# A table of calculated elastic constant C12, elastic constant C11 and minimum optical phonon frequency for crystals of space group R-3m

The table lists the elastic constant C12, elastic constant C11 and minimum optical phonon frequency of 12 crystals of space group R-3m, calculated with MACE-MPA-0 in MACE.

```json
[
  {"crystal": "CsTe2Se6", "C12 (GPa)": 12, "C11 (GPa)": 21.3, "min. optical phonon at Γ (cm⁻¹)": -38.01},
  {"crystal": "Cd3BiO8", "C12 (GPa)": 12, "C11 (GPa)": 31.5, "min. optical phonon at Γ (cm⁻¹)": 35.58},
  {"crystal": "Eu2TeO", "C12 (GPa)": 54, "C11 (GPa)": 75.4, "min. optical phonon at Γ (cm⁻¹)": 73.17},
  {"crystal": "Li2Mg4CoAu", "C12 (GPa)": 31, "C11 (GPa)": 97.1, "min. optical phonon at Γ (cm⁻¹)": 72.66},
  {"crystal": "In2Au3Pd3", "C12 (GPa)": 110, "C11 (GPa)": 172.3, "min. optical phonon at Γ (cm⁻¹)": 42.88},
  {"crystal": "ZrSnH4", "C12 (GPa)": 103, "C11 (GPa)": 192.0, "min. optical phonon at Γ (cm⁻¹)": 61.53},
  {"crystal": "Mn4C3O", "C12 (GPa)": 67, "C11 (GPa)": 195.4, "min. optical phonon at Γ (cm⁻¹)": 60.35},
  {"crystal": "Fe3Mo3Sn2", "C12 (GPa)": 149, "C11 (GPa)": 243.5, "min. optical phonon at Γ (cm⁻¹)": 76.15},
  {"crystal": "Al2Fe3Mo3", "C12 (GPa)": 145, "C11 (GPa)": 254.6, "min. optical phonon at Γ (cm⁻¹)": 92.61},
  {"crystal": "Fe4Ni", "C12 (GPa)": 120, "C11 (GPa)": 308.2, "min. optical phonon at Γ (cm⁻¹)": 169.68},
  {"crystal": "Sc5Ga2N7", "C12 (GPa)": 124, "C11 (GPa)": 398.1, "min. optical phonon at Γ (cm⁻¹)": 74.06},
  {"crystal": "Ti2Nb3N5", "C12 (GPa)": 192, "C11 (GPa)": 471.9, "min. optical phonon at Γ (cm⁻¹)": 80.02}
]
```

In general, a higher minimum optical phonon frequency went together with a higher elastic constant C11, although not in every case. One deviation concerned Eu2TeO and Mn4C3O. Although Eu2TeO had the higher minimum optical phonon frequency, with 73.17 cm⁻¹ against 60.35 cm⁻¹, its elastic constant C11 (75.4 GPa) was lower than that of Mn4C3O (195.4 GPa). The extremes of the minimum optical phonon frequency were 169.68 cm⁻¹ for Fe4Ni and −38.01 cm⁻¹ for CsTe2Se6. The 3 crystals that contain iron had a mean minimum optical phonon frequency of 112.81 cm⁻¹, compared with 51.36 cm⁻¹ for the others.

Where a negative frequency appeared in the table, it represented an imaginary mode, and the corresponding structure was therefore taken as not stable in this form.